# Selected crystals of three elements: calculated mean nearest-neighbour distance and Fermi velocity

For each of 7 crystals of three elements, the table gives the mean nearest-neighbour distance and Fermi velocity as calculated with PBEsol in GPAW.

| crystal | mean nearest-neighbour distance (Å) | mean Fermi velocity (×10⁵ m/s) |
|---|---|---|
| GeBiTe2 (R-3m) | 3.006 | 9.844 |
| In2SbP (R-3m) | 2.804 | 8.108 |
| TaNbW2 (P4/mmm) | 2.777 | 7.004 |
| VWSi2 (Pmmm) | 2.509 | 5.112 |
| NbAlW (P-6m2) | 2.667 | 4.551 |
| CdPbP2 (R3m) | 2.545 | 3.996 |
| Ni2TeO (P3m1) | 2.029 | 3.222 |

A larger mean nearest-neighbour distance mostly goes with a higher Fermi velocity in these crystals. The trend does not hold for NbAlW relative to VWSi2: mean nearest-neighbour distance 2.667 Å against 2.509 Å, Fermi velocity 4.551 ×10⁵ m/s against 5.112 ×10⁵ m/s. The crystal with the larger mean nearest-neighbour distance thus has the lower Fermi velocity. GeBiTe2 has the highest Fermi velocity in the table, 9.844 ×10⁵ m/s. The lowest is that of Ni2TeO, 3.222 ×10⁵ m/s.